The table holds density of states near the Fermi level and mean nearest-neighbour distance for 13 films that contain tantalum. The values come from LDA calculations run in GPAW 26.7.0.

| crystal | crystal structure | film | DOS within 0.2 eV of the Fermi level (states/eV per atom) | mean nearest-neighbour distance (Å) |
|---|---|---|---|---|
| YTa(001) | – | 10 Å, Ta at the surface | 1.28 | 3.0426 |
| TaNbSi4(0001) | – | 9 Å, Ta at the surface | 0.78 | 2.5610 |
| Ti2TaSi2Ge(010) | – | 8 Å, Ta at the surface | 0.74 | 2.5112 |
| TaMnGe4(100) | C2/m | 4.1 Å | 0.90 | 2.5651 |
| TaSiGe(010) | Fdd2 | 6.5 Å | 0.71 | 2.6027 |
| Ta3Nb2(001) | C2/m | 15.4 Å | 1.14 | 2.7323 |
| Hf2Ta3(100) | C2/m | 6.9 Å | 1.31 | 2.7173 |
| TaNb2W3(100) | – | 10 Å, Ta at the surface | 1.20 | 2.6681 |
| TiTaSi2Ge2(110) | F222 | 4.2 Å | 0.40 | 2.5047 |
| TiTaGe2(010) | Amm2 | 6.0 Å | 0.90 | 2.5793 |
| TaN(11-20) | WC type | 7.3 Å | 0.53 | 2.1158 |
| TiTaSi2(100) | Cmmm | 10.5 Å | 0.64 | 2.5421 |
| Ta2NbC3(10-10) | P-3m1 | 5.4 Å | 0.37 | 2.0219 |

- The highest density of states near the Fermi level in the table belongs to Hf2Ta3(100) (1.31 states/eV per atom), the lowest to Ta2NbC3(10-10) (0.37 states/eV per atom).
- Crystals with a larger mean nearest-neighbour distance mostly have a higher density of states near the Fermi level as well.
- The tendency fails for TaSiGe(010) and TaNbSi4(0001). Although TaSiGe(010) has the larger mean nearest-neighbour distance (2.6027 Å against 2.5610 Å), its density of states near the Fermi level is lower (0.71 states/eV per atom against 0.78 states/eV per atom).